Calculated minimum direct gaps for crystals that contain lithium

The table below lists the minimum direct gaps of 14 crystals that contain lithium, as calculated with LDA in FLEUR. The calculations use structures that had previously been relaxed with PBE. Of the quantities listed, only the mean atomic mass is obtained from the formula rather than from the calculations.

| crystal | structure | minimum direct gap (eV) | mean atomic mass (u) |
|---|---|---|---|
| LiMgH3 | R3c | 3.97 | 6.85 |
| Li4SeS | R-3m | 3.37 | 23.13 |
| Li2TaSbO6 | R3 | 3.29 | 41.26 |
| NaLi3H4 | Pmmm | 3.16 | 5.98 |
| Li2TaNbO6 | P4/m | 2.31 | 38.37 |
| Li2ZnO2 | P2_1/c | 2.27 | 22.25 |
| LiAlO2 | P3m1 | 1.95 | 16.48 |
| LiYSeO | P3m1 | 1.58 | 47.70 |
| Li2TiCu2S4 | I-42m | 1.50 | 35.23 |
| LiInO2 | P-6m2 | 0.70 | 38.44 |
| NaLiCu2Te2 | P-3m1 | 0.65 | 68.70 |
| KLiCu2Te2 | P-3m1 | 0.64 | 71.39 |
| LiBiO3 | R-3c | 0.61 | 52.78 |
| RbLiCu2Te2 | P-3m1 | 0.51 | 79.12 |

The largest minimum direct gap is found for LiMgH3 and the smallest for RbLiCu2Te2. A tendency can be seen in the table: a higher mean atomic mass mostly comes with a smaller minimum direct gap. Li2TaSbO6 and LiAlO2 form an exception: with mean atomic mass values of 41.26 u and 16.48 u, the minimum direct gap of Li2TaSbO6 (3.29 eV) is larger than that of LiAlO2 (1.95 eV). The 3 crystals that contain tellurium have a mean minimum direct gap of 0.60 eV, while the others have one of 2.25 eV.